# Density of states near the Fermi level, maximum atomic spin moment and degree of spin polarisation near the Fermi level of crystals of four elements

For 12 crystals of four elements, the density of states near the Fermi level, maximum atomic spin moment and degree of spin polarisation near the Fermi level were calculated with PBEsol+U using VASP, and the results are given below. The crystal structures used here had been relaxed beforehand with PBE.

```json
[
  {"crystal": "GdMgHgPt (F-43m)", "DOS within 0.2 eV of the Fermi level (states/eV per atom)": 0.58, "max. spin moment of an atom (μB)": 6.928, "degree of spin polarisation (%)": 0.2},
  {"crystal": "VMnB2O6 (R-3)", "DOS within 0.2 eV of the Fermi level (states/eV per atom)": 0.33, "max. spin moment of an atom (μB)": 4.474, "degree of spin polarisation (%)": 100.0},
  {"crystal": "MnFeAs2O6 (Cm)", "DOS within 0.2 eV of the Fermi level (states/eV per atom)": 0.11, "max. spin moment of an atom (μB)": 4.365, "degree of spin polarisation (%)": 40.1},
  {"crystal": "MnFeSb2O6 (Cm)", "DOS within 0.2 eV of the Fermi level (states/eV per atom)": 0.18, "max. spin moment of an atom (μB)": 4.335, "degree of spin polarisation (%)": 22.0},
  {"crystal": "SrCaFe2O6 (P4/mmm)", "DOS within 0.2 eV of the Fermi level (states/eV per atom)": 0.20, "max. spin moment of an atom (μB)": 3.731, "degree of spin polarisation (%)": 28.8},
  {"crystal": "SrCaRu2O6 (P4/mmm)", "DOS within 0.2 eV of the Fermi level (states/eV per atom)": 0.48, "max. spin moment of an atom (μB)": 1.290, "degree of spin polarisation (%)": 0.5},
  {"crystal": "BaSrRu2O6 (Fm-3m)", "DOS within 0.2 eV of the Fermi level (states/eV per atom)": 0.55, "max. spin moment of an atom (μB)": 1.180, "degree of spin polarisation (%)": 10.0},
  {"crystal": "SrRu2PbO6 (Fm-3m)", "DOS within 0.2 eV of the Fermi level (states/eV per atom)": 0.52, "max. spin moment of an atom (μB)": 1.176, "degree of spin polarisation (%)": 14.6},
  {"crystal": "SrCaRu2O6 (Fm-3m)", "DOS within 0.2 eV of the Fermi level (states/eV per atom)": 0.50, "max. spin moment of an atom (μB)": 1.172, "degree of spin polarisation (%)": 9.4},
  {"crystal": "Ru2SnPbO6 (P4/mmm)", "DOS within 0.2 eV of the Fermi level (states/eV per atom)": 0.56, "max. spin moment of an atom (μB)": 1.011, "degree of spin polarisation (%)": 2.1},
  {"crystal": "MgCd2CuO4 (P3m1)", "DOS within 0.2 eV of the Fermi level (states/eV per atom)": 0.20, "max. spin moment of an atom (μB)": 0.661, "degree of spin polarisation (%)": 89.3},
  {"crystal": "TiRuPb2O6 (Pmm2)", "DOS within 0.2 eV of the Fermi level (states/eV per atom)": 0.38, "max. spin moment of an atom (μB)": 0.547, "degree of spin polarisation (%)": 21.4}
]
```

Of all entries, GdMgHgPt has the highest density of states near the Fermi level, at 0.58 states/eV per atom, and MnFeAs2O6 the lowest, at 0.11 states/eV per atom. For most crystals in the table, a higher degree of spin polarisation near the Fermi level is accompanied by a lower density of states near the Fermi level. An exception to this tendency is VMnB2O6: its degree of spin polarisation near the Fermi level is higher than that of MnFeSb2O6 (100.0 % against 22.0 %), yet its density of states near the Fermi level is higher (0.33 states/eV per atom against 0.18 states/eV per atom). When the table is divided into the 3 crystals that contain iron and the rest, mean values of the density of states near the Fermi level of 0.16 states/eV per atom and 0.46 states/eV per atom are found. These calculations give no indication of whether every crystal listed can be made. Some of the crystals exist only on paper.